Table: formation energy and elastic constant C33 for crystals that contain bismuth

In this table you will find 8 crystals that contain bismuth. I computed their formation energy and elastic constant C33 with MACE-MPA-0, running MACE.

| crystal | formation energy (eV/atom) | C33 (GPa) |
|---|---|---|
| RbRu2BiO6 (P4/mmm) | -1.1764 | 311.14 |
| ScAu2BiO4 (P-3m1) | -1.5275 | 236.41 |
| Ni3SnBi (P-6m2) | 0.0057 | 207.53 |
| Cu2BiCl (R3m) | -0.0798 | 141.85 |
| Cr3Fe3Bi2 (P-6m2) | 0.4330 | 127.40 |
| Pd4Bi3Sb (P-6m2) | -0.3582 | 120.49 |
| ZnInNiBi (P3m1) | -0.0605 | 105.42 |
| AlBiTeO2 (I4mm) | -1.4154 | 40.72 |

If there is a connection between elastic constant C33 and formation energy in these crystals, the table does not show it clearly. If we sort the table by elastic constant C33, AlBiTeO2 comes at one end with 40.72 GPa and RbRu2BiO6 at the other with 311.14 GPa.